Crystals of space group P6_3mc: band gap and volume per atom

The table below gives the band gap and volume per atom of 7 crystals of space group P6_3mc, calculated with revTPSS in VASP 6.6.1.

```json
[
  {"crystal": "HfSiO4", "band gap (eV)": 5.195, "volume per atom (Å³)": 23.24},
  {"crystal": "SiGe3", "band gap (eV)": 0.220, "volume per atom (Å³)": 22.29},
  {"crystal": "SiGe", "band gap (eV)": 0.482, "volume per atom (Å³)": 21.50},
  {"crystal": "GeSn3C2", "band gap (eV)": 0.000, "volume per atom (Å³)": 19.82},
  {"crystal": "SnC", "band gap (eV)": 0.636, "volume per atom (Å³)": 16.20},
  {"crystal": "HfC", "band gap (eV)": 0.000, "volume per atom (Å³)": 14.23},
  {"crystal": "TiC", "band gap (eV)": 0.000, "volume per atom (Å³)": 11.74}
]
```

If we sort the table by volume per atom, HfSiO4 comes out on top with 23.24 Å³ and TiC at the bottom with 11.74 Å³. You will see that volume per atom and band gap tend to rise together: where the volume per atom is larger, the band gap is mostly larger as well.

A counterexample is SiGe3, which has a larger volume per atom than SnC (22.29 Å³ against 16.20 Å³) and still a band gap that is smaller (0.220 eV against 0.636 eV). The mean volume per atom is 15.50 Å³ for the 4 crystals that contain carbon and 22.34 Å³ for all the others.